**Calculated effective electron mass, volume per atom, lattice parameter c and elastic constant C13 of crystals of space group I-42m**

Listed below are 17 crystals of space group I-42m together with their effective electron mass, volume per atom, lattice parameter c and elastic constant C13. These values were obtained from calculations with r2SCAN performed in VASP.

```
crystal     electron mass (mₑ)  volume per atom (Å³)    c (Å)  C13 (GPa)
Mg2AlCuS4                 0.25                  20.4  10.9037       60.9
AlCd2AgS4                 0.20                  23.3  11.0039       57.5
GaAgHg2S4                 0.08                  23.8  11.1441       55.9
Mg2InCuS4                 0.23                  21.9  11.1461       56.9
Mg2ScCuS4                 1.00                  21.8  11.3223       59.7
Ga2CdGeAs4                0.03                  24.0  11.3685       49.0
Mg2AlCuSe4                0.18                  23.8  11.4825       50.1
AlCd2AgSe4                0.13                  26.7  11.5757       48.7
ScGaAg2S4                 1.06                  22.8  11.5791       57.2
In2CdSiAs4                0.04                  26.2  11.5832       49.8
In4AsP3                   0.06                  26.4  11.9081       51.2
Cu2HgBr4                  0.17                  27.6  12.0969       15.7
AlGaAg2S4                 0.22                  21.3  12.2282       59.3
In4GeP2Te                 0.03                  29.0  12.3483       41.7
Mg2AlCuTe4                0.18                  30.5  12.5644       37.5
AlCd2AgTe4                0.12                  32.9  12.6051       37.5
AlAgHg2Te4                0.05                  33.0  12.6320       37.3
```

Among these crystals, Cu2HgBr4 had the lowest elastic constant C13 (15.7 GPa) and Mg2AlCuS4 the highest (60.9 GPa). Crystals with a higher elastic constant C13 generally had a smaller volume per atom.

An exception to this tendency was AlCd2AgTe4: its elastic constant C13 was higher than that of Cu2HgBr4 (37.5 GPa against 15.7 GPa), yet its volume per atom was larger (32.9 Å³ against 27.6 Å³). Another exception involved AlCd2AgS4 and Mg2InCuS4. Although AlCd2AgS4 had the higher elastic constant C13, at 57.5 GPa against 56.9 GPa for Mg2InCuS4, its volume per atom of 23.3 Å³ was larger than the 21.9 Å³ found for Mg2InCuS4. The elastic constant C13 decreased steadily down the group in the series Mg2AlCuS4 60.9 GPa, Mg2AlCuSe4 50.1 GPa, Mg2AlCuTe4 37.5 GPa. A mean elastic constant C13 of 58.2 GPa was found for the 7 crystals that contain sulfur, and one of 41.9 GPa for the rest.